### The volume per atom, formation energy and density of crystals that contain phosphorus

The table below gives the volume per atom, formation energy and density of 13 crystals that contain phosphorus, calculated with PBEsol in VASP. One column is not a result of the calculations at all: the mean atomic mass is given by the formula.

```
crystal      structure  mean atomic mass (u)  volume per atom (Å³)  formation energy (eV/atom)  density (g/cm³)
Pb3SbP              P2                154.87                  33.7                        0.21              7.6
Al2In4Sb3P3         Cm                 80.95                  27.9                       -0.14              4.8
Sc2TlAs2P        P-6m2                 79.19                  26.7                       -0.41              4.9
In6Sb2As3P          Cm                 99.02                  24.4                       -0.01              6.7
In6P5N            P31m                 71.48                  23.4                       -0.13              5.1
Ca2PF            P-3m1                 32.53                  21.8                       -1.87              2.5
Al3GaAs2P2        P3m1                 45.31                  21.6                       -0.46              3.5
Mg2CdAsP         P-4m2                 53.38                  20.3                       -0.36              4.4
GaInP2          P4/mmm                 61.62                  18.6                        0.01              5.5
SrNiAgP2         I-4m2                 63.23                  16.9                       -0.57              6.2
Si2BP            I-42d                 24.49                  15.1                       -0.18              2.7
In2B5P7            R3m                 35.75                  14.6                       -0.12              4.1
ScB4P5             R3m                 24.31                  13.2                       -0.35              3.1
```

As a rule, the crystals with a larger volume per atom also have a higher mean atomic mass, though the rule is not strict. The tendency does not hold everywhere. Take Ca2PF and SrNiAgP2: Ca2PF has the larger volume per atom, 21.8 Å³ against 16.9 Å³, but its mean atomic mass of 32.53 u is lower than the 63.23 u of SrNiAgP2. Al3GaAs2P2 and GaInP2 form another exception. Al3GaAs2P2 has the larger volume per atom (21.6 Å³ against 18.6 Å³), yet its mean atomic mass is lower, with 45.31 u compared with 61.62 u for GaInP2. If we split the table, the 3 crystals that contain antimony average 28.7 Å³ in volume per atom, and the rest average 19.2 Å³. If we sort the table by volume per atom, Pb3SbP comes out on top with 33.7 Å³ and ScB4P5 at the bottom with 13.2 Å³. Keep in mind that such calculations say nothing about whether every one of these crystals can actually be made, and some are known only on paper.